The maximum gap near the Fermi level and maximum atomic spin moment of point defects in crystals that contain scandium as calculated

Listed here are the maximum gap near the Fermi level and maximum atomic spin moment of 7 point defects in crystals that contain scandium, each value calculated with r2SCAN in VASP 6.6.1. For the structures I relied on a prior relaxation with LDA.

| crystal | crystal structure | defect | max. gap near the Fermi level (eV) | max. spin moment of an atom (μB) |
|---|---|---|---|---|
| ScAlO3 | R-3 | Sc vacancy, cell of 39 atoms | 4.8 | 0.449 |
| LuScTiGeO6 | R3 | Hf-doped, cell of 40 atoms | 1.8 | 0.232 |
| ScIn3O6 | R3 | Pb-doped, cell of 40 atoms | 1.6 | 0.238 |
| ScAlN2 | R3m | Si-doped, cell of 28 atoms | 1.0 | 0.219 |
| Sc2AlInN4 | P2/m | Mn-doped, −0.5% biaxial strain in the (001) plane, cell of 32 atoms | 1.0 | 2.039 |
| Sc3AlInN5 | R3m | Hg-doped, cell of 40 atoms | 0.9 | 0.121 |
| ScNbPb2O6 | Amm2 | Nb interstitial, cell of 31 atoms | 0.4 | 0.648 |

No crystal here has a maximum gap near the Fermi level above that of the Sc vacancy in ScAlO3 (4.8 eV) or below that of the Nb interstitial in ScNbPb2O6 (0.4 eV). Knowing the maximum gap near the Fermi level of a crystal in this table tells little about its maximum atomic spin moment.